Computed maximum atomic spin moment and band gap on the k-point mesh of selected crystals that contain oxygen

For 7 crystals that contain oxygen, the table lists maximum atomic spin moment and band gap on the k-point mesh as calculated at the r2SCAN level in VASP 6.6.1. I took the structures from an earlier relaxation at the PBE+U level. Zero stands for any gap under 0.1 eV. The mean atomic mass column comes from the formula alone, not from the calculations.

```
crystal             max. spin moment of an atom (μB)  gap on the k-point mesh (eV)  mean atomic mass (u)
Ca2TaCoO6 (P2_1/m)                               3.0                           0.9                 41.60
SrNi2Ge2O7 (Cmcm)                                1.7                           1.7                 38.52
Li4MnFe3O8 (P-1)                                 4.1                           0.6                 23.64
RbFeB3O6 (P-1)                                   3.6                           1.1                 24.52
RbCr8O16 (P-1)                                   2.4                           0.0                 30.30
CdNi3Sn4O12 (Im-3)                               1.7                           0.7                 47.77
KCr3Si2O9 (Cmcm)                                 2.8                           1.8                 26.35
```

Crystals with a larger maximum atomic spin moment mostly have a lower mean atomic mass. Ca2TaCoO6 and RbCr8O16 go against this: Ca2TaCoO6 has the larger maximum atomic spin moment of the two (3.0 μB against 2.4 μB), yet its mean atomic mass is higher (41.60 u against 30.30 u).